**Distance to the site's neighbours, gap between filled and empty levels and change in volume per atom of tin-doped crystals that contain tellurium**

Here we have 6 tin-doped crystals that contain tellurium, and for each one the table lists the distance to the site's neighbours, gap between filled and empty levels and change in volume per atom, which we calculated with r2SCAN in the unnamed plane-wave code.

| crystal | crystal structure | defect | mean distance to neighbours (Å) | gap between filled and empty levels (eV) | change in volume (%) |
|---|---|---|---|---|---|
| GaInCu2Te4 | I-4 | Sn-doped, cell of 32 atoms | 2.917 | 0.00 | 2.075 |
| Ga2TeSe2 | I4_1md | Sn-doped, cell of 40 atoms | 2.789 | 0.00 | 1.328 |
| GaAgTe2 | I-42d | Sn-doped, cell of 32 atoms | 2.899 | 0.00 | 2.292 |
| CdAg2GeTe4 | I-42m | Sn-doped, cell of 32 atoms | 2.781 | 0.09 | 1.298 |
| In2GeTe | I-42d | Sn-doped, cell of 32 atoms | 2.763 | 0.12 | 1.425 |
| MgTe | wurtzite | Sn-doped, cell of 48 atoms | 3.070 | 2.03 | 1.245 |

There's a tendency here in the other direction. Where the gap between filled and empty levels is larger, the change in volume per atom is usually smaller. If you compare Sn-doped In2GeTe with Sn-doped Ga2TeSe2, it goes against the trend. Sn-doped In2GeTe has the larger gap between filled and empty levels (0.12 eV against 0.00 eV), and still its change in volume per atom (1.425 %) is larger than that of Sn-doped Ga2TeSe2 (1.328 %). Take the 3 crystals that contain gallium. Their mean gap between filled and empty levels is 0.00 eV. For the remaining crystals it's 0.75 eV.